Calculated density and volume per atom of crystals of space group R3

Here we compare 10 crystals of space group R3. For each one the table gives the density and volume per atom. The values come from SevenNet-l3i5 calculations in SevenNet.

```
crystal,density (g/cm³),volume per atom (Å³)
Mg5ZnSe6,3.451,26.50
Sc3GaO6,4.352,11.47
NaNb2AgO6,5.383,12.73
Na2Ta2S3O3,5.498,16.67
ScAlIn2O6,5.654,11.68
TiGa3O6,5.657,10.36
Ga3AsN2,5.667,15.24
CoNi3O6,5.879,9.35
ZnCuGe2O6,6.014,10.22
LuAl2InO6,6.982,10.46
```

The density ranges from 3.451 g/cm³ for Mg5ZnSe6 to 6.982 g/cm³ for LuAl2InO6. The volume per atom and the density tend to move in opposite directions. A larger volume per atom usually goes with a lower density. Sc3GaO6 has a volume per atom of 11.47 Å³ and a density of 4.352 g/cm³. Ga3AsN2 has a larger volume per atom, 15.24 Å³. Its density, 5.667 g/cm³, is nonetheless higher. This pair goes against the trend. Ga3AsN2 packs its atoms less tightly than Sc3GaO6 does, but it is still denser. The reason is mass: 52.02 u per atom on average for Ga3AsN2, 30.06 u for Sc3GaO6. With density as mass over volume per atom, the heavier atoms win.